This table holds the band gaps of 7 crystals of space group Cc, calculated with HSE06 in the unnamed code. Structure relaxation was done earlier, with PBEsol. I did not calculate the mean atomic mass. It is fixed by the formula of each crystal.

| crystal | mean atomic mass (u) | band gap (eV) |
|---|---|---|
| Hg3SeS2 | 124.14 | 0.2 |
| VNiBiO6 | 46.07 | 1.2 |
| VNiSbO6 | 36.38 | 2.5 |
| VCoAsO6 | 31.20 | 2.8 |
| VNiAsO6 | 31.17 | 3.5 |
| TiSiN2O | 23.99 | 3.8 |
| SiGe5N8 | 35.95 | 4.2 |

Sorting by band gap roughly reverses the order by mean atomic mass, since larger band gaps tend to come with lower mean atomic masses. I note SiGe5N8 against VNiAsO6 as an exception: the band gap is 4.2 eV vs. 3.5 eV, so the band gap of SiGe5N8 is larger, while its mean atomic mass, 35.95 u, is higher than the 31.17 u I get for VNiAsO6.